# Titanium-doped crystals and their change in volume per atom and substitution energy

The following table gives the change in volume per atom and substitution energy for 10 titanium-doped crystals. Every entry is the result of a SevenNet-0 calculation performed with SevenNet.

\begin{tabular}{lrrrr}
\hline
crystal & crystal structure & defect & change in volume (\%) & substitution energy (eV) \\
\hline
Al5CuWMo & P4/mmm & Ti-doped, cell of 32 atoms & 0.386 & -0.010 \\
Al2WMo5 & P-4m2 & Ti-doped, cell of 32 atoms & 0.114 & -0.844 \\
Nb3Sn & Pm-3n & Ti-doped, cell of 32 atoms & -0.254 & -0.278 \\
MgTe & wurtzite & Ti-doped, cell of 48 atoms & -0.314 & 1.351 \\
NbN & WC type & Ti-doped, cell of 36 atoms & -0.534 & -1.195 \\
Nb5C2N3 & Cm & Ti-doped, cell of 30 atoms & -0.692 & -0.983 \\
CdSiP2 & I-42d & Ti-doped, cell of 40 atoms & -0.848 & -0.905 \\
ZrHfCN & P3m1 & Ti-doped, cell of 36 atoms & -0.901 & 0.446 \\
ZrHf3N4 & Pm-3m & Ti-doped, cell of 32 atoms & -1.236 & -0.251 \\
ZrHfO4 & P-4m2 & Ti-doped, cell of 24 atoms & -2.425 & 0.994 \\
\hline
\end{tabular}

The substitution energy ranges from −1.195 eV for Ti-doped NbN to 1.351 eV for Ti-doped MgTe. Between substitution energy and change in volume per atom the table shows no evident connection. The defect energies here assume that any atom added or removed is exchanged with its pure element. The defects themselves are neutral.